The table below lists the formation energy, density, mean nearest-neighbour distance and minimum optical phonon frequency of 9 crystals that contain carbon, as calculated with SevenNet-0 in SevenNet 0.13.0.

| crystal | structure | formation energy (eV/atom) | density (g/cm³) | mean nearest-neighbour distance (Å) | min. optical phonon at Γ (cm⁻¹) |
|---|---|---|---|---|---|
| TiSiC2 | Pmc2_1 | −0.249 | 3.587 | 1.91 | 124 |
| Ta2Nb4C3 | Cm | −0.567 | 9.976 | 2.19 | 95 |
| BaSiCO | P3m1 | −0.871 | 4.920 | 1.98 | 91 |
| HfSiC2 | Pmc2_1 | −0.265 | 7.479 | 1.95 | 75 |
| Nb3VC4 | Pm-3m | −0.426 | 7.152 | 2.22 | 71 |
| Ge11C | P3m1 | 0.220 | 5.255 | 2.35 | 30 |
| MgCdB4C4 | P2/m | −0.042 | 3.663 | 1.76 | 21 |
| CrWCN | R3m | −0.107 | 11.083 | 2.07 | −176 |
| GaAg2BC2 | P-6m2 | 0.901 | 7.429 | 2.12 | −323 |

The minimum optical phonon frequency and the formation energy are seen to move in opposite directions in most cases, so that crystals with a higher minimum optical phonon frequency tend to show a lower formation energy. The trend does not hold for TiSiC2 and BaSiCO: although TiSiC2 has the higher minimum optical phonon frequency of the two (124 cm⁻¹ against 91 cm⁻¹), its formation energy of −0.249 eV/atom is higher than the −0.871 eV/atom of BaSiCO. A negative value in the phonon frequency column is to be read as an imaginary frequency. Such a frequency shows that the structure, as given, is not stable.